Calculated with LDA in GPAW 26.7.0, the degree of spin polarisation near the Fermi level and density of states near the Fermi level of 6 crystals that contain iron are collected in the table below. Structures come from a prior relaxation with r2SCAN. No calculation enters the mean atomic mass, which the formula alone fixes.

```
crystal          structure  degree of spin polarisation (%)  mean atomic mass (u)  DOS within 0.2 eV of the Fermi level (states/eV per atom)
FeNiPt2               P3m1                               37                 126.2                                                      0.997
Fe3Pt           Cu3Au type                               48                  90.7                                                      1.236
Mn5FeSn2              Amm2                               46                  71.0                                                      1.116
BiFeO3                 R3c                               55                  62.6                                                      0.779
FeNi3           Cu3Au type                               60                  58.0                                                      0.777
LaFeO3    cubic perovskite                               60                  48.6                                                      0.523
```

Where the mean atomic mass is higher, the degree of spin polarisation near the Fermi level is usually lower. Compare Fe3Pt with Mn5FeSn2: the mean atomic mass is 90.7 u against 71.0 u, while the degree of spin polarisation near the Fermi level is 48 % against 46 %, so Fe3Pt has the higher degree of spin polarisation near the Fermi level despite the higher mean atomic mass.